Crystals that contain arsenic, with calculated Young's modulus, formation energy and elastic constant C33

The table below lists the Young's modulus, formation energy and elastic constant C33 of 6 crystals that contain arsenic, all calculated with rev-vdW-DF2 in CP2K.

```
crystal          Young's modulus (GPa)  formation energy (eV/atom)  C33 (GPa)
WAs2 (I4/mcm)                   185.95                        0.19        229
AlGaSbAs (R3m)                   78.43                       −0.24        112
TaAs (I4_1md)                   231.70                       −0.50        238
NbAs (I4_1md)                   222.19                       −0.64        216
CaHfAs2 (R-3m)                  124.19                       −1.20        125
CaYAsS (P4/mmm)                 120.99                       −1.94        158
```

In general, the Young's modulus rises with the elastic constant C33, though not in every case. The trend does not hold for WAs2 and NbAs. Although the elastic constant C33 of WAs2 is higher (229 GPa compared with 216 GPa), its Young's modulus of 185.95 GPa is lower than the 222.19 GPa of NbAs. The highest Young's modulus in the table belongs to TaAs (231.70 GPa), and the lowest to AlGaSbAs (78.43 GPa).